For 13 point defects in crystals that contain antimony, the table reports change in volume per atom and distance to the site's neighbours. All entries come from PET-OMat-S calculations run in UPET.

| crystal | crystal structure | defect | change in volume (%) | mean distance to neighbours (Å) |
|---|---|---|---|---|
| MnNiSb | half-Heusler | Zn-doped, cell of 24 atoms | 2.838 | 2.68 |
| B3SbAs2 | P3m1 | Te-doped, cell of 24 atoms | 2.447 | 2.29 |
| BiSbO4 | C2/c | 16.7% Pb | 0.890 | 2.37 |
| AlGaIn2Sb4 | P-4m2 | 25% Sn | 0.412 | 2.83 |
| Ca3SbAs | Pmm2 | 5.56% La, −1% biaxial strain in the (001) plane | 0.274 | 3.33 |
| AlIn2SbP2 | Imm2 | Sn-doped, cell of 30 atoms | −0.081 | 2.74 |
| Al2SbP | P-4m2 | Zn-doped, cell of 32 atoms | −0.176 | 2.53 |
| In6Sb2As3P | P3m1 | 4.17% Hg | −0.204 | 2.93 |
| Ga8SbAs7 | R3m | Zn-doped, cell of 48 atoms | −0.220 | 2.48 |
| Pt5SiSb | P4/mmm | 5% Ir | −0.294 | 2.45 |
| Ga3SbP2 | P3m1 | 8.33% Zn | −0.831 | 2.41 |
| Al4SbAs3 | P-43m | P-doped, cell of 32 atoms | −2.465 | 2.40 |
| Sb | C2/m | 12.5% Ge, +0.75% biaxial strain in the (11-20) plane | −2.714 | 3.10 |

Comparing change in volume per atom with distance to the site's neighbours across the entries reveals no clear pattern. At 3.33 Å, the distance to the site's neighbours of Ca3SbAs with 5.56% La is the largest listed. Te-doped B3SbAs2 sits at the other end with 2.29 Å.